Crystals of space group I4/m: lattice parameter a and band gap

Calculations with vdW-DF-C09 in SIESTA 5.4.2 supply the lattice parameter a and band gap of 7 crystals of space group I4/m, which the following table sets side by side.

| crystal | a (Å) | band gap (eV) |
|---|---|---|
| In2Te5 | 8.0080 | 0.68 |
| Mg4Sc | 6.9415 | 0.00 |
| Sr2MgWSe6 | 6.8085 | 0.00 |
| Sr2MgWS6 | 6.5251 | 0.00 |
| Ba2CaWO6 | 5.9073 | 2.79 |
| Sr2TiSnO6 | 5.5902 | 2.88 |
| Sr2MgWO6 | 5.5634 | 2.95 |

No crystal here has a lattice parameter a above that of In2Te5, 8.0080 Å, and none falls below that of Sr2MgWO6, 5.5634 Å. Crystals with a larger band gap mostly have a smaller lattice parameter a. Compare In2Te5 with Sr2MgWSe6. The band gap is larger for In2Te5, 0.68 eV against 0.00 eV, and still the lattice parameter a of In2Te5 is larger: 8.0080 Å against 6.8085 Å.

Some of these crystals exist only on paper, and calculations of this kind do not reveal which of them can be made.